We consider 9 films with (001) faces. Their band gap, ionisation energy, mean nearest-neighbour distance and surface energy were calculated with GPAW 26.7.0 at the r2SCAN level and are listed below.

| crystal | crystal structure | film | band gap (eV) | ionisation energy (eV) | mean nearest-neighbour distance (Å) | surface energy (J/m²) |
|---|---|---|---|---|---|---|
| SnSe(001) | rock salt | 9.0 Å | 0.4 | 4.2 | 2.895 | 0.26 |
| GaAs(001) | Pa-3 | 10.6 Å | 0.9 | 5.1 | 2.404 | 0.55 |
| PbSe(001) | rock salt | 15.4 Å | 1.0 | 4.6 | 2.948 | 0.24 |
| CaC2(001) | I4/mmm | 9.5 Å | 2.1 | 6.3 | 1.689 | 0.71 |
| MgSe(001) | rock salt | 8.2 Å | 2.5 | 5.6 | 2.679 | 0.41 |
| CaSe(001) | rock salt | 5.9 Å | 2.9 | 5.1 | 2.921 | 0.43 |
| ZnS(001) | P4_2/mnm | 7.6 Å | 3.1 | 6.4 | 2.246 | 0.58 |
| CsI(001) | rock salt | 7.8 Å | 4.6 | 5.7 | 3.833 | 0.08 |
| BaCl2(001) | Pnma | 9.4 Å | 6.0 | 7.2 | 3.068 | 0.30 |

As the ionisation energy increases, the band gap mostly increases too. CaC2(001) and CaSe(001) form an exception: with ionisation energy values of 6.3 eV and 5.1 eV, the band gap of CaC2(001) (2.1 eV) is smaller than that of CaSe(001) (2.9 eV). The largest band gap is found for BaCl2(001) and the smallest for SnSe(001).